Crystals of three elements: calculated minimum optical phonon frequency, bulk modulus and shear modulus

The table contains 12 crystals of three elements. For each crystal it shows the minimum optical phonon frequency, bulk modulus and shear modulus, calculated with PET-OMat-S in UPET 0.3.1.

```
crystal      structure  min. optical phonon at Γ (cm⁻¹)  bulk modulus (GPa)  shear modulus (GPa)
Co2Ni2Ru          R-3m                            88.06               192.2               105.71
FeCo2Pd           P4mm                           108.05               166.1                69.29
TaAlFe2        Heusler                           209.09               220.7               140.93
MgZnSn    half-Heusler                           135.60                41.1                13.85
CrMoN2            Pmm2                           160.59               351.5               147.98
Hf3VSi8           C222                           118.77               141.8                95.33
Ti5VC6            C2/m                           223.10               253.7               175.84
HfSnS4          I4_1/a                            62.68                87.5                23.60
Zr3C2N           P-31m                           183.57               221.2               139.62
CaLiBi          P4/nmm                            55.72                31.1                23.02
Cd3SnS4           Cmmm                            31.07                63.4                28.61
Ti3WSi8             Cm                            89.20               140.7                81.27
```

The minimum optical phonon frequency is highest for Ti5VC6, at 223.10 cm⁻¹, and lowest for Cd3SnS4, at 31.07 cm⁻¹. In general, the bulk modulus is higher where the minimum optical phonon frequency is higher, although there are exceptions. Compare MgZnSn and Co2Ni2Ru. MgZnSn has the higher minimum optical phonon frequency, 135.60 cm⁻¹ against 88.06 cm⁻¹. Its bulk modulus, however, is lower: 41.1 GPa against 192.2 GPa. TaAlFe2 and CrMoN2 break the tendency too. The minimum optical phonon frequency of TaAlFe2 is higher, at 209.09 cm⁻¹ compared with 160.59 cm⁻¹ for CrMoN2, but its bulk modulus is lower, at 220.7 GPa compared with 351.5 GPa. The mean minimum optical phonon frequency is 76.45 cm⁻¹ for the 3 crystals that contain tin and 137.35 cm⁻¹ for the crystals that do not.